In this table you will find 8 crystals that contain bismuth. I computed their elastic constant C12, Poisson's ratio and volume per atom with PBE+D3, running CP2K.

| crystal | C12 (GPa) | Poisson's ratio | volume per atom (Å³) |
|---|---|---|---|
| Ca4BiAs (I4mm) | 16.5 | 0.1895 | 30.0 |
| BiTe (P-3m1) | 19.8 | 0.2318 | 34.8 |
| BiSb3S6 (R3m) | 26.4 | 0.2237 | 24.9 |
| AlInBi2 (R3m) | 27.1 | 0.2969 | 36.0 |
| GaBi (zinc blende) | 31.4 | 0.2775 | 32.9 |
| Lu2BiAs (R-3m) | 32.8 | 0.2387 | 26.0 |
| LaBi3 (Cu3Au type) | 52.8 | 0.4178 | 31.3 |
| LuBiO3 (P3m1) | 132.2 | 0.4069 | 14.4 |

Where the elastic constant C12 is higher, the Poisson's ratio is mostly higher as well. Not every pair fits. For Lu2BiAs and AlInBi2 the elastic constant C12 is 32.8 GPa and 27.1 GPa, the Poisson's ratio 0.2387 and 0.2969, so Lu2BiAs has the lower Poisson's ratio in spite of its higher elastic constant C12.